Crystals that contain tantalum compared by formation energies

The table lists the formation energies of 12 crystals that contain tantalum, calculated with PBEsol in Quantum ESPRESSO. The mean atomic mass is obtained from the formula alone and is not an outcome of the calculations.

```
crystal       structure  formation energy (eV/atom)  mean atomic mass (u)
Ta4W4SiCN4         C222                     -0.2198                111.09
ScTaFe             Fmmm                     -0.0970                 93.92
Ti3Ta3Al2           R32                     -0.1762                 92.55
TaAl2Cu           I-4m2                     -0.0996                 74.61
TiTaMoP3           P3m1                     -0.9803                 69.61
TaMo2CN2             Cm                     -0.7163                 68.81
Ta3Nb3Co2S12       P321                     -1.1322                 66.21
Ta2Nb3VC6          C2/m                     -0.6221                 63.64
RbKTa2O6           C2/m                     -2.6957                 58.25
TaCr2MoN4          Pmm2                     -0.7863                 54.62
NaTaSO2          P4/mmm                     -2.1087                 53.60
Li16Ta2N8O          R-3                     -0.9989                 22.26
```

The formation energy ranges from -2.6957 eV/atom for RbKTa2O6 to -0.0970 eV/atom for ScTaFe. There is a general tendency for the mean atomic mass to be higher where the formation energy is higher.

Ta2Nb3VC6 and TiTaMoP3 run against this tendency. Although the formation energy of Ta2Nb3VC6 is higher, -0.6221 eV/atom as against -0.9803 eV/atom, its mean atomic mass (63.64 u) is lower than that of TiTaMoP3 (69.61 u). The mean formation energy is -1.9344 eV/atom for the 3 crystals that contain oxygen and -0.5366 eV/atom for all others. Although the formation energy of TiTaMoP3 (-0.9803 eV/atom) is close to that of Li16Ta2N8O (-0.9989 eV/atom), the mean atomic mass of TiTaMoP3 is 69.61 u, clearly different from the 22.26 u of Li16Ta2N8O.